We calculate the densities of states near the Fermi level of 8 crystals of space group R-3m that contain gold with PBEsol, using SIESTA, and collect the results in the table below. A separate PBE relaxation fixed the crystal structures before this step. The formula alone fixes the mean atomic mass, so this column does not come from the calculations.

```
crystal     mean atomic mass (u)  DOS within 0.2 eV of the Fermi level (states/eV per atom)
CuAu4                     170.29                                                       0.28
AgAuPdSn                  132.49                                                       0.33
Al2In2CoAu                 89.92                                                       0.52
NiAu                      127.83                                                       1.30
AgAu                      152.42                                                       0.27
Al2Tl2CoAu                119.77                                                       0.56
Al2Ga2CoAu                 74.89                                                       0.51
InAgAuPd                  131.52                                                       0.31
```

NiAu has the highest density of states near the Fermi level in the table, 1.30 states/eV per atom, and AgAu has the lowest, 0.27 states/eV per atom. As the density of states near the Fermi level rises, the mean atomic mass tends to fall. The tendency breaks for NiAu and Al2Ga2CoAu. With 1.30 states/eV per atom against 0.51 states/eV per atom, the density of states near the Fermi level of NiAu is higher, yet its mean atomic mass (127.83 u) is higher than that of Al2Ga2CoAu (74.89 u).